Below, volume per atom, density and effective electron mass for 6 crystals that contain iron. All of it was calculated in VASP 6.6.1 at the rSCAN level.

\begin{tabular}{lrrrr}
\hline
crystal & structure & volume per atom (Å³) & density (g/cm³) & electron mass (mₑ) \\
\hline
FeAs2 & Pnnm & 14.952 & 7.614 & 1.58 \\
Ta4Fe4Bi3Sb & P-43m & 18.056 & 12.996 & 0.38 \\
TaFeBi & half-Heusler & 18.346 & 13.449 & 0.38 \\
Ta2Fe2BiSb & P-4m2 & 17.772 & 12.525 & 0.38 \\
Ta4Fe4BiSb3 & P-43m & 17.495 & 12.034 & 0.36 \\
TaFeSb & half-Heusler & 17.221 & 11.524 & 0.35 \\
\hline
\end{tabular}

The density spans from FeAs2, at 7.614 g/cm³, to TaFeBi, at 13.449 g/cm³. There is no exception here: the order by density is the order by volume per atom. Calculations of this kind cannot show whether each of these crystals can be made, and some of them exist only on paper.